# Crystals that contain sulfur: band gaps

Listed here are 13 crystals that contain sulfur together with their band gaps. The calculations used G0W0@LDA as implemented in ABINIT 10.8.3. The crystal structures were relaxed beforehand with PBE. The mean atomic mass follows directly from each formula and is not a result of the calculations.

```json
[
  {"crystal": "MgS2 (R-3m)", "band gap (eV)": 2.21, "mean atomic mass (u)": 29.48},
  {"crystal": "CdS (zinc blende)", "band gap (eV)": 2.00, "mean atomic mass (u)": 72.23},
  {"crystal": "MgS (zinc blende)", "band gap (eV)": 5.01, "mean atomic mass (u)": 28.18},
  {"crystal": "Cs2Na2TeS (P4mm)", "band gap (eV)": 3.06, "mean atomic mass (u)": 78.58},
  {"crystal": "Mg2SeS (P3m1)", "band gap (eV)": 3.92, "mean atomic mass (u)": 39.91},
  {"crystal": "Cd3Se2S (P3m1)", "band gap (eV)": 1.00, "mean atomic mass (u)": 87.87},
  {"crystal": "CaS (rock salt)", "band gap (eV)": 4.26, "mean atomic mass (u)": 36.07},
  {"crystal": "BeS (wurtzite)", "band gap (eV)": 5.21, "mean atomic mass (u)": 20.54},
  {"crystal": "BaS (rock salt)", "band gap (eV)": 3.65, "mean atomic mass (u)": 84.70},
  {"crystal": "Na2S (antifluorite)", "band gap (eV)": 4.16, "mean atomic mass (u)": 26.01},
  {"crystal": "CsNaS (P4/nmm)", "band gap (eV)": 3.54, "mean atomic mass (u)": 62.65},
  {"crystal": "Sn2TeS (Pm)", "band gap (eV)": 0.52, "mean atomic mass (u)": 99.27},
  {"crystal": "ZrPbS3 (P4mm)", "band gap (eV)": 2.13, "mean atomic mass (u)": 78.92}
]
```

Of all entries, BeS has the largest band gap (5.21 eV) and Sn2TeS the smallest (0.52 eV). Crystals with a larger band gap mostly have a lower mean atomic mass. The trend does not hold for BaS and MgS2. Although the band gap of BaS is larger (3.65 eV versus 2.21 eV), its mean atomic mass is higher (84.70 u versus 29.48 u).